Calculations with HSE03 in VASP yield the minimum direct gaps of the 20 crystals that contain nitrogen in the table. The geometries come from an earlier relaxation with PBEsol. Only the mean atomic mass is taken directly from the formula.

```
crystal          minimum direct gap (eV)  mean atomic mass (u)
Si3N4 (I-43d)                       5.45                 20.04
GaIn2N3 (P-3m1)                     1.53                 56.90
AlN (rock salt)                     6.93                 20.49
YAlN2 (P4/mmm)                      1.34                 35.98
Si3Ge3N8 (P-6)                      4.55                 29.59
Sn3N4 (P6_3/m)                      1.19                 58.88
GaN (rock salt)                     3.87                 41.87
Si3N4 (P6_3/m)                      5.73                 20.04
ZnSiN2 (R3m)                        1.71                 30.37
GaInN2 (P-4m2)                      1.22                 53.14
Ga2PN (Pmc2_1)                      0.93                 46.11
InAlN2 (P4/mmm)                     3.37                 42.45
ScN (P6_3/mmc)                      2.04                 29.48
YScN2 (P4/mmm)                      0.76                 40.47
GaAlN2 (P-4m2)                      3.94                 31.18
GaB3SbN3 (R3m)                      4.01                 33.24
Sc2GaN3 (P3m1)                      3.40                 33.61
Zr3Si3N8 (P-6)                      3.00                 33.57
GaN (wurtzite)                      3.01                 41.87
Ge3Sn3N8 (Pm)                       1.86                 49.01
```

As a tendency, crystals whose mean atomic mass is higher have a smaller minimum direct gap. The tendency does not hold for GaN (rock salt) and ZnSiN2: the mean atomic mass of GaN (rock salt) is higher (41.87 u against 30.37 u), but its minimum direct gap, 3.87 eV, is larger than that of ZnSiN2, 1.71 eV.